The table lists density of states near the Fermi level, density and volume per atom for 9 crystals of two elements. All values were calculated with RPBE+SOC in VASP.

| crystal | DOS within 0.2 eV of the Fermi level (states/eV per atom) | density (g/cm³) | volume per atom (Å³) |
|---|---|---|---|
| TiAl3 (P4/mmm) | 0.781 | 3.18 | 16.820 |
| Al3Cu (P4/mmm) | 0.301 | 3.89 | 15.403 |
| Al3Ag (P4/mmm) | 0.327 | 4.57 | 17.141 |
| TiC (rock salt) | 0.149 | 4.80 | 10.366 |
| Al3Rh (P4/mmm) | 0.418 | 4.90 | 15.572 |
| NbC (rock salt) | 0.374 | 7.64 | 11.403 |
| NbN (WC type) | 0.110 | 8.01 | 11.078 |
| HfC (rock salt) | 0.138 | 12.41 | 12.748 |
| TaN (WC type) | 0.024 | 14.57 | 11.107 |

The density of states near the Fermi level is highest for TiAl3 (0.781 states/eV per atom) and lowest for TaN (0.024 states/eV per atom). Crystals with a higher density of states near the Fermi level mostly have a lower density. Al3Rh does not follow this. Its density of states near the Fermi level is higher than that of Al3Cu, 0.418 states/eV per atom against 0.301 states/eV per atom. Yet its density is higher: 4.90 g/cm³ against 3.89 g/cm³. Split the table by whether the crystals contain aluminium. The 4 that do have a mean density of states near the Fermi level of 0.457 states/eV per atom. The others have a mean of 0.159 states/eV per atom.